### Calculated work function, density of states near the Fermi level and surface energy of films that contain platinum

For 10 films that contain platinum we calculated the work function, density of states near the Fermi level and surface energy with LDA, using GPAW. The results are collected in the table below.

```
crystal            crystal structure    film  work function (eV)  DOS within 0.2 eV of the Fermi level (states/eV per atom)  surface energy (J/m²)
PtBi(11-20)                NiAs type   6.5 Å               4.798                                                       0.55                   0.94
Pt2TeSeS2(010)                    Cm   7.5 Å               5.358                                                       0.57                   1.26
PtGe(001)                       Pnma   9.1 Å               4.942                                                       0.45                   1.49
PdPtSi2(010)                  P2_1/m   5.3 Å               4.954                                                       0.38                   1.75
Ni2PdPtSi2(11-20)               P3m1   7.7 Å               5.132                                                       0.51                   1.87
PtIrGe2(100)                  Pmn2_1   9.1 Å               5.068                                                       0.49                   1.94
NiPtGe2(010)                  Pmc2_1  11.9 Å               4.988                                                       0.50                   2.06
NiPtSi2(010)                  Pmc2_1  11.5 Å               4.946                                                       0.49                   2.43
PtMo(001)                       Pmma  14.7 Å               5.426                                                       0.80                   2.65
PtIr(10-10)                     R-3m   5.5 Å               5.641                                                       1.56                   2.70
```

Crystals with a larger work function generally have a higher density of states near the Fermi level as well. PtIrGe2(100) and PtBi(11-20) depart from this pattern: with 5.068 eV against 4.798 eV, PtIrGe2(100) has the larger work function, yet its density of states near the Fermi level of 0.49 states/eV per atom is lower than the 0.55 states/eV per atom found for PtBi(11-20).